## Maximum atomic spin moment and density of states near the Fermi level of point defects in crystals that contain iron

Using BEEF-vdW in VASP 6.6.1, we calculated the maximum atomic spin moment and density of states near the Fermi level of 8 point defects in crystals that contain iron, and the results are listed below. For the record, r2SCAN was used to relax the crystal structures before these values were calculated.

```
crystal,crystal structure,defect,max. spin moment of an atom (μB),DOS within 0.4 eV of the Fermi level (states/eV per atom)
GaFeCo2,Heusler,"Ge-doped, cell of 32 atoms",2.8,0.45
MnAl2FeRh4,P4/mmm,"Co-doped, cell of 32 atoms",3.7,0.52
FeCo,CsCl type,"In-doped, cell of 32 atoms",2.8,0.88
FeNiPt2,P4/mmm,"Cu-doped, cell of 32 atoms",3.1,0.88
FeNi3,Cu3Au type,"Al-doped, cell of 32 atoms",2.9,0.92
AlFe3,Fm-3m,"Cu-doped, cell of 32 atoms",2.4,0.94
Al3Fe5,Im-3m,"Fe vacancy (next to 8 Fe), cell of 31 atoms",2.5,0.94
GaFe3,Fm-3m,"Ni-doped, cell of 32 atoms",2.4,1.00
```

On the whole, density of states near the Fermi level and maximum atomic spin moment pull in opposite directions here: where the density of states near the Fermi level is higher, the maximum atomic spin moment is usually smaller. Exceptions exist. Take Cu-doped FeNiPt2: its density of states near the Fermi level, 0.88 states/eV per atom, is higher than that of Ge-doped GaFeCo2, 0.45 states/eV per atom. Yet its maximum atomic spin moment, 3.1 μB, is larger than that of Ge-doped GaFeCo2, 2.8 μB.